**Calculated change in volume per atom and distance to the site's neighbours for point defects in crystals that contain magnesium**

Below you'll find change in volume per atom and distance to the site's neighbours for 14 point defects in crystals that contain magnesium. These are calculated values. I used SevenNet with SevenNet-l3i5.

| crystal | crystal structure | defect | change in volume (%) | mean distance to neighbours (Å) |
|---|---|---|---|---|
| MgO2 | Pa-3 | 12.5% B | 10.87 | 1.30 |
| Mg2SiO4 | P-3m1 | Bi-doped, cell of 42 atoms | 3.58 | 2.13 |
| CeMgPd | P-62m | In-doped, cell of 27 atoms | 2.15 | 3.15 |
| MgSe | zinc blende | 6.25% I | 1.71 | 2.91 |
| MgZn4O5 | R3m | 8.33% Ga | 0.53 | 1.90 |
| MgTe | wurtzite | I-doped, −0.5% biaxial strain in the (0001) plane, cell of 36 atoms | 0.26 | 3.02 |
| MgZn3O4 | Pm | Ga-doped, cell of 32 atoms | 0.19 | 1.90 |
| Mg2Zn3CdTe6 | P3m1 | 4.17% Sb | 0.10 | 2.64 |
| MgZnO2 | I-42d | 12.5% Li, +0.75% biaxial strain in the (001) plane | -0.48 | 2.01 |
| Ca2LiMg | Heusler | Ag-doped, cell of 32 atoms | -1.13 | 3.32 |
| GdMgGa | P-62m | 16.7% Si | -1.22 | 3.00 |
| Li2MgTl | Heusler | 12.5% Zn | -1.32 | 2.86 |
| MgHgS2 | R3m | 7.14% N, +1.5% biaxial strain in the (0001) plane | -1.52 | 2.11 |
| MgZn5Te2S4 | P3m1 | 25% N | -3.61 | 2.37 |

I see no clear link between distance to the site's neighbours and change in volume per atom in this table. Of these crystals, 5 contain oxygen. Their mean change in volume per atom is 2.94 %, against -0.51 % for the rest.